Computed with PBE (CP2K 2026.2): lattice parameter a, band gap and density for 9 crystals of space group P-43m that contain phosphorus. The mean atomic mass is not a computed result, it follows from the formula.

```
crystal,a (Å),band gap (eV),mean atomic mass (u),density (g/cm³)
Al3BP4,5.2778,1.039,27.0,2.436
AlB3P4,4.8158,1.030,22.9,2.725
Al4SbP3,5.6911,0.607,40.3,2.906
NaSrIn3P4,6.3509,0.243,64.3,3.753
Al4Sb3P,6.0551,0.749,63.0,3.771
Ga3InP4,5.6304,0.981,56.0,4.167
Ga4Sb3P,6.0634,0.000,84.4,5.029
In4As3P,6.1506,0.000,89.4,5.103
Ga4PN3,4.8140,0.000,44.0,5.238
```

Crystals with a larger band gap mostly have a lower density. Compare Ga3InP4 and Al4SbP3: the band gap of Ga3InP4 is larger (0.981 eV against 0.607 eV), while its density is higher (4.167 g/cm³ against 2.906 g/cm³).

Averaged over the 4 crystals that contain aluminium, the density is 2.960 g/cm³, against 4.658 g/cm³ for the rest. The highest density belongs to Ga4PN3 (5.238 g/cm³) and the lowest to Al3BP4 (2.436 g/cm³).

Volumes calculated with PBE are usually a little above measured ones, so densities end up a little low.